# Computed density of states near the Fermi level and mean nearest-neighbour distance for films that contain lithium

The data set covers 16 films that contain lithium. For each of them it gives the density of states near the Fermi level and mean nearest-neighbour distance, calculated with PBE using GPAW.

| crystal | crystal structure | film | DOS within 0.2 eV of the Fermi level (states/eV per atom) | mean nearest-neighbour distance (Å) |
|---|---|---|---|---|
| Li2Au2SnSb(10-10) | – | 8 Å, Sb at the surface | 0.26 | 2.767 |
| Li3GaIn(11-20) | – | 9 Å, In at the surface | 0.30 | 2.733 |
| LiAl(110) | Fd-3m | 9.0 Å | 0.31 | 2.721 |
| LiAuSn(10-10) | P6_3/mmc | 12.3 Å | 0.32 | 2.823 |
| Li2Ag(11-20) | R3m | 5.9 Å | 0.33 | 2.638 |
| LiZn(111) | Fd-3m | 14.2 Å | 0.34 | 2.629 |
| LiCu2P2(100) | I4/mmm | 7.8 Å | 0.35 | 2.318 |
| Li5Al9Pb6(100) | – | 10 Å, Pb at the surface | 0.39 | 2.768 |
| LiAl3(100) | – | 10 Å, Al at the surface | 0.40 | 2.806 |
| Li5Bi(10-10) | R32 | 4.5 Å | 0.41 | 2.776 |
| LiZn3(0001) | P6_3/mmc | 4.4 Å | 0.43 | 2.690 |
| Li3In(100) | I4/mmm | 6.3 Å | 0.47 | 2.866 |
| LiYAlSi2(100) | Imm2 | 6.0 Å | 0.53 | 2.623 |
| LiYGa4(11-20) | P-6m2 | 8.7 Å | 0.58 | 2.721 |
| LiHfGa(11-20) | P-6m2 | 6.6 Å | 1.15 | 2.632 |
| Ca2Li(110) | – | 7 Å, Ca at the surface | 1.54 | 2.977 |

As far as this table goes, mean nearest-neighbour distance does not follow density of states near the Fermi level in any clear way. At the top end of the mean nearest-neighbour distance range stands Ca2Li(110) with 2.977 Å. The bottom end is LiCu2P2(100) with 2.318 Å.